Below are 14 point defects in crystals that contain tantalum with their distance to the site's neighbours and change in volume per atom. All values were calculated with PBEsol using CP2K.

```
crystal      crystal structure                                           defect  mean distance to neighbours (Å)  change in volume (%)
KLaTa2O6                 Fm-3m                                          8.33% F                            2.134                  1.93
TaW2MoN4                  Amm2                                            25% C                            2.188                  0.59
Ta3Nb5N8                  P3m1                                          12.5% C                            2.217                  0.66
TaC                  rock salt                       Sc-doped, cell of 54 atoms                            2.246                  0.23
TaNbO5                      Pm                                           10% Cl                            2.422                  1.96
TaNb2N3                 P2_1/m                                          16.7% F                            2.470                  7.41
TaNb2P3                     C2                                         8.33% Mo                            2.501                 -0.46
TaNb3As2P2                Pmm2                                            25% S                            2.541                 -0.33
TaNbP2                    Imm2                                           20% Hf                            2.568                  1.25
TaNbAs2                   Imm2  20% Ti, +0.5% biaxial strain in the (001) plane                            2.590                 -0.24
Ta2Nb4AsP5                Imm2                                           25% Zr                            2.626                  2.64
Ta2W2Si5Ge3                 Pm                                           10% Al                            2.716                  0.69
TaNbSb2                   Imm2                                          11.1% W                            2.781                 -0.38
TiTaAl6                 P4/mmm                       Hf-doped, cell of 32 atoms                            2.858                  1.07
```

Of all entries, TaNb2N3 with 16.7% F has the largest change in volume per atom, at 7.41 %, and TaNb2P3 with 8.33% Mo the smallest, at -0.46 %. Sorting by distance to the site's neighbours gives no recognisable order in change in volume per atom. Averaged over the 3 crystals that contain nitrogen, the change in volume per atom is 2.89 %. For the remaining crystals it is 0.76 %.